Point defects in crystals that contain oxygen: maximum gap near the Fermi level and maximum atomic spin moment

For 10 point defects in crystals that contain oxygen, the maximum gap near the Fermi level and maximum atomic spin moment were calculated in the unnamed code at the r2SCAN level and are listed in the table.

```
crystal    crystal structure                                         defect  max. gap near the Fermi level (eV)  max. spin moment of an atom (μB)
Ta2O5                   Pmmn                                         25% Zr                                 2.2                              0.25
ZrO2                  P2_1/c                     Zn-doped, cell of 24 atoms                                 3.5                              0.70
CaCdC2O6                 R-3                     Ag-doped, cell of 40 atoms                                 3.5                              0.40
MgSiO3                   R-3                     Ga-doped, cell of 40 atoms                                 6.4                              0.10
TiO2                I4_1/amd                     Ru-doped, cell of 30 atoms                                 0.7                              1.14
SiO2                    C2/c                     Yb-doped, cell of 24 atoms                                 5.3                              1.07
Y2O3                    Ia-3                     Ce-doped, cell of 40 atoms                                 3.8                              0.92
GdBi2ClO4             P4/mmm  25% Sn, −3% biaxial strain in the (001) plane                                 0.2                              6.87
Al2O3                   Pbcn                     Cd-doped, cell of 40 atoms                                 5.3                              0.21
RbReO4                I4_1/a                     Mo-doped, cell of 48 atoms                                 4.2                              0.23
```

Of all entries, Ga-doped MgSiO3 reaches the largest maximum gap near the Fermi level with 6.4 eV, while GdBi2ClO4 with 25% Sn stays at 0.2 eV, the smallest value listed. The maximum gap near the Fermi level and the maximum atomic spin moment tend to move in opposite directions: where the maximum gap near the Fermi level is larger, the maximum atomic spin moment is usually smaller. The tendency does not hold for Yb-doped SiO2 and Ta2O5 with 25% Zr. With a maximum gap near the Fermi level of 5.3 eV against 2.2 eV, Yb-doped SiO2 still has a maximum atomic spin moment of 1.07 μB, which is larger than the 0.25 μB of Ta2O5 with 25% Zr.